Using UPET 0.3.1 and PET-OMat-S, we calculated the volumes per atom for 17 crystals of space group Pmn2_1, and the table shows the results. One property here is not a result of the calculations at all: the mean atomic mass follows from the formula alone.

| crystal | volume per atom (Å³) | mean atomic mass (u) |
|---|---|---|
| Co3O2F4 | 11.1 | 31.6 |
| VWN2 | 11.4 | 65.7 |
| InAlN2 | 13.1 | 42.5 |
| CrFeBSb | 13.1 | 60.1 |
| AlNi2As | 13.4 | 54.8 |
| Ti2CoAuP2 | 14.2 | 68.9 |
| Ti2PdPtSi2 | 14.9 | 75.6 |
| CoAsS | 15.0 | 55.3 |
| SiGe2C | 15.6 | 46.3 |
| AlBP2 | 15.9 | 24.9 |
| TiV2WO10 | 16.2 | 35.3 |
| Ga4CuAu | 17.3 | 89.9 |
| ZrHfAs4 | 19.2 | 94.9 |
| Zn2TeSe | 26.5 | 84.3 |
| Hg2SeS | 28.9 | 128.1 |
| Ga2In4Sb3As3 | 30.8 | 99.1 |
| Cd2TeSe | 33.0 | 107.8 |

No crystal in the table exceeds the volume per atom of Cd2TeSe, at 33.0 Å³, and none falls below that of Co3O2F4, at 11.1 Å³. There is a clear tendency here for a higher mean atomic mass to come with a larger volume per atom. The trend does not hold for VWN2 and AlBP2. With 65.7 u against 24.9 u, VWN2 is the one whose mean atomic mass is higher, but its volume per atom is smaller (11.4 Å³ against 15.9 Å³). The 3 crystals that contain selenium have a mean volume per atom of 29.5 Å³, compared with 15.8 Å³ for the rest.